### Calculated lattice parameter a and density of crystals with the Heusler structure that contain tin

We calculated the lattice parameter a and density of 14 crystals with the Heusler structure that contain tin with LDA in GPAW 26.7.0. The results are collected in the table below.

```
crystal  a (Å)  density (g/cm³)
AlFe2Sn  5.861            8.493
TiCo2Sn  5.936            9.031
TiNi2Sn  5.971            8.859
FeIr2Sn  6.153           15.937
ZrNi2Sn  6.160            9.299
TiRu2Sn  6.170           10.427
LiPd2Sn  6.192            9.471
LuNi2Sn  6.231           11.285
HfRu2Sn  6.318           13.153
LuRu2Sn  6.399           12.568
ScPt2Sn  6.473           13.566
MnAu2Sn  6.530           13.538
LuPd2Sn  6.553           11.957
HfAu2Sn  6.713           15.178
```

The density and the lattice parameter a tend to rise together: a higher density usually goes with a larger lattice parameter a. The tendency does not hold for FeIr2Sn and LuPd2Sn. For FeIr2Sn, the density is 15.937 g/cm³ and the lattice parameter a is 6.153 Å. For LuPd2Sn, they are 11.957 g/cm³ and 6.553 Å. So FeIr2Sn has the higher density but the smaller lattice parameter a. FeIr2Sn has the highest density, 15.937 g/cm³. AlFe2Sn has the lowest, 8.493 g/cm³.